Using CP2K and PBEsol, the formation energy and volume per atom were calculated for 10 crystals that contain cobalt, as listed in the table below.

```
crystal       structure  formation energy (eV/atom)  volume per atom (Å³)
ZrCo6Si6         P6/mmm                      −0.613                  11.7
In3Co          P4_2/mnm                      −0.022                  20.3
CoWSi            P3_112                      −0.127                  12.7
Ta3AlCo8           C2/m                      −0.325                  11.8
CoW4P            P4/mcc                      −0.152                  13.8
ZrCoGe2          P4/nmm                      −0.563                  15.9
TiTaCo9Mo          P4mm                      −0.195                  11.2
TaCo6W            Fm-3m                      −0.149                  11.3
MnCo2Ni4PtB8         Cm                      −0.326                   8.2
FeCo2Si6          P-3m1                      −0.428                  12.7
```

No clear link between the volume per atom and the formation energy shows up in these results.